The calculations used PBE+D3(BJ) as implemented in VASP. They were carried out for 9 crystals that contain hafnium. The table gives the resulting mean nearest-neighbour distance, maximum atomic spin moment and formation energy.

\begin{tabular}{lrrrr}
\hline
crystal & structure & mean nearest-neighbour distance (Å) & max. spin moment of an atom (μB) & formation energy (eV/atom) \\
\hline
HfVS4 & P2/c & 2.3984 & 1.01 & -1.265 \\
ZrHfV2S8 & C2/m & 2.4123 & 1.01 & -1.248 \\
HfVS4 & P-3m1 & 2.4492 & 1.10 & -1.258 \\
HfVSe2S2 & P-3m1 & 2.5181 & 1.20 & -1.051 \\
HfVCl8 & P2 & 2.3073 & 1.01 & -1.567 \\
Hf2VSe6 & C2/m & 2.5833 & 1.22 & -1.071 \\
HfTaVS6 & P3m1 & 2.4530 & 1.09 & -1.220 \\
HfVSe3S & Pm & 2.4799 & 1.18 & -1.027 \\
Hf3V2Se10 & P-3m1 & 2.5987 & 1.27 & -1.026 \\
\hline
\end{tabular}

The 4 crystals that contain selenium have a mean maximum atomic spin moment of 1.22 μB. The others have a mean of 1.04 μB. The table shows a tendency. A larger maximum atomic spin moment usually comes with a larger mean nearest-neighbour distance. HfVS4 (P-3m1) and HfTaVS6 go against this tendency. HfVS4 (P-3m1) has the larger maximum atomic spin moment, 1.10 μB against 1.09 μB. Yet its mean nearest-neighbour distance is smaller, 2.4492 Å against 2.4530 Å.

The results do not establish that all of these crystals can be made. Several may exist only on paper.